For 9 magnesium vacancies we calculated the defect formation energy and outward shift of the neighbours with SevenNet-0 in SevenNet. The values are set out in the following table.

```
crystal,crystal structure,defect,defect formation energy (eV),mean outward shift of neighbours (Å)
MgZnO2,R-3m,"Mg vacancy, cell of 31 atoms",7.00,0.13
MgAl2O4,spinel,"Mg vacancy, cell of 27 atoms",8.40,0.07
MgF2,rutile,"Mg vacancy, +1.5% biaxial strain in the (001) plane, cell of 23 atoms",1.69,0.18
Mg2Si,antifluorite,"Mg vacancy, cell of 47 atoms",1.01,0.12
Mg5ZnO6,Cm,"Mg vacancy (site 4 of 5), cell of 35 atoms",7.23,0.19
MgTa2O6,Pmn2_1,"Mg vacancy, cell of 35 atoms",6.80,0.16
Mg2SiGeO6,R3,"Mg vacancy (site 1 of 2), cell of 39 atoms",7.27,0.09
MgSiN2,P3m1,"Mg vacancy, cell of 35 atoms",5.17,0.01
Mg2CdO3,I-4m2,"Mg vacancy, cell of 29 atoms",7.75,0.38
```

The defect formation energy shows no clear dependence on the outward shift of the neighbours in these results. Splitting the table, the 6 crystals that contain oxygen give a mean defect formation energy of 7.41 eV and the others 2.62 eV. The Mg vacancy in MgAl2O4 shows the highest defect formation energy in the table, at 8.40 eV, whilst the Mg vacancy in Mg2Si shows the lowest, at 1.01 eV.

Defect energies are given for neutral defects, with atoms exchanged with the pure elements.